For 8 crystals that contain tantalum, the band gaps were computed with G0W0@PBEsol in VASP 6.6.1. The table shows them. These values rest on structures relaxed with PBE. Unlike the other columns, the mean atomic mass follows directly from the formula.

| crystal | mean atomic mass (u) | band gap (eV) |
|---|---|---|
| Li2TaNbO6 (P4/m) | 38.37 | 3.178 |
| Li2TaSbO6 (P4/m) | 41.26 | 3.251 |
| Na2TaNbO6 (R-3) | 41.58 | 3.522 |
| TaAlO4 (Cmmm) | 45.32 | 3.557 |
| LiTaO3 (R3c) | 47.18 | 5.335 |
| YTaO4 (Cmmm) | 55.64 | 4.266 |
| ScTaPd2Ge2 (R3m) | 97.33 | 0.790 |
| TaTl3Se4 (I-43m) | 138.75 | 2.945 |

The mean atomic mass does not follow the band gap in any clear way in this set. The band gap ranges from 0.790 eV for ScTaPd2Ge2 to 5.335 eV for LiTaO3.